# Volume per atom and density computed for crystals that contain carbon

Calculations with PBE in CP2K 2026.2 were carried out for 14 crystals that contain carbon, and the resulting volume per atom and density are tabulated below. Unlike the other values, the mean atomic mass is obtained from the formula alone.

| crystal | structure | mean atomic mass (u) | volume per atom (Å³) | density (g/cm³) |
|---|---|---|---|---|
| LuZnTlC2 | P-4m2 | 94 | 18.984 | 8.20 |
| TaVMoC2 | R3m | 70 | 11.577 | 10.09 |
| Sr6TeCN2 | P4/mmm | 69 | 26.788 | 4.30 |
| In2CS | R3m | 68 | 21.745 | 5.23 |
| Si2Ge3Sn2C | Pmm2 | 65 | 22.224 | 4.89 |
| Nb3CN2 | Amm2 | 53 | 11.901 | 7.41 |
| Ti2Mo2CN | Imm2 | 52 | 12.721 | 6.82 |
| Si2SnC | R3m | 47 | 18.526 | 4.19 |
| SiGe2C | P3m1 | 46 | 17.103 | 4.50 |
| Si5GeSnC5 | Cm | 33 | 12.909 | 4.20 |
| GeSiC2 | R3m | 31 | 11.367 | 4.56 |
| NbSi2C3 | P3m1 | 31 | 11.756 | 4.36 |
| Mg3NiC4 | Immm | 22 | 11.109 | 3.36 |
| MgB2C2 | Pnnm | 14 | 9.508 | 2.44 |

Crystals with a higher density tend to have a higher mean atomic mass as well. Ti2Mo2CN does not follow this tendency. Compared with Sr6TeCN2, it has the higher density (6.82 g/cm³ against 4.30 g/cm³), but the lower mean atomic mass (52 u against 69 u). Although the atoms of Sr6TeCN2 are heavier on average than those of Ti2Mo2CN, its density is lower. The atoms of Sr6TeCN2 take up more room: 26.788 Å³ per atom, against 12.721 Å³. Sr6TeCN2 and NbSi2C3 have nearly the same density (4.30 g/cm³ and 4.36 g/cm³), but their mean atomic mass differs clearly (69 u and 31 u). A density of 10.09 g/cm³ is calculated for TaVMoC2, the highest value in the table. The lowest, 2.44 g/cm³, belongs to MgB2C2.